So what's in the table: 10 crystals that contain iron, with volume per atom and degree of spin polarisation near the Fermi level for each, worked out using TM in VASP.

\begin{tabular}{lrrr}
\hline
crystal & structure & volume per atom (Å³) & degree of spin polarisation (\%) \\
\hline
Fe2Si & P-3m1 & 10.4 & 84 \\
FeCo & CsCl type & 11.1 & 55 \\
AlFe3 & Fm-3m & 11.5 & 50 \\
Fe2CoSn & F-43m & 12.9 & 28 \\
Fe2NiSn & F-43m & 13.1 & 22 \\
Ba2FePbO6 & Fm-3m & 14.0 & 14 \\
Fe2RuSn & F-43m & 14.0 & 47 \\
FePd3 & Cu3Au type & 14.1 & 49 \\
Fe2IrSn & F-43m & 14.2 & 6 \\
Fe2PtSn & F-43m & 14.7 & 12 \\
\hline
\end{tabular}

Of all the crystals listed, Fe2Si comes out with the highest degree of spin polarisation near the Fermi level, 84 %, while Fe2IrSn has the lowest, 6 %. Degree of spin polarisation near the Fermi level and volume per atom mostly pull in opposite directions in this table. It doesn't hold for FePd3 compared with Fe2NiSn. Its degree of spin polarisation near the Fermi level is higher (49 % against 22 %), yet its volume per atom, at 14.1 Å³, is larger than that of Fe2NiSn, at 13.1 Å³.